The table below gives effective electron mass and lattice parameter a for 7 crystals of space group P3m1 that contain tellurium, calculated with optB88-vdW using CP2K 2026.2.

| crystal | electron mass (mₑ) | a (Å) |
|---|---|---|
| Zn3PbTe4 | 0.54 | 4.426 |
| W2TeSe3 | 0.49 | 3.407 |
| Al4TeSeS2 | 0.48 | 3.783 |
| ZnPbTe2 | 0.31 | 4.427 |
| GeBi2Sb2Te7 | 0.13 | 4.427 |
| MgZn3Te4 | 0.09 | 4.435 |
| Zn3CdTe4 | 0.06 | 4.454 |

As a rule, the effective electron mass is smaller where the lattice parameter a is larger. This is a tendency, not a strict law. Zn3PbTe4 and W2TeSe3 are an example where the tendency fails: the lattice parameter a of Zn3PbTe4 is larger (4.426 Å against 3.407 Å), and still its effective electron mass, 0.54 mₑ, is larger than the 0.49 mₑ found for W2TeSe3. Zn3PbTe4 (4.426 Å) and MgZn3Te4 (4.435 Å) are close in lattice parameter a, but their effective electron masses differ clearly, at 0.54 mₑ and 0.09 mₑ. Of the crystals listed, Zn3PbTe4 has the largest effective electron mass (0.54 mₑ) and Zn3CdTe4 the smallest (0.06 mₑ).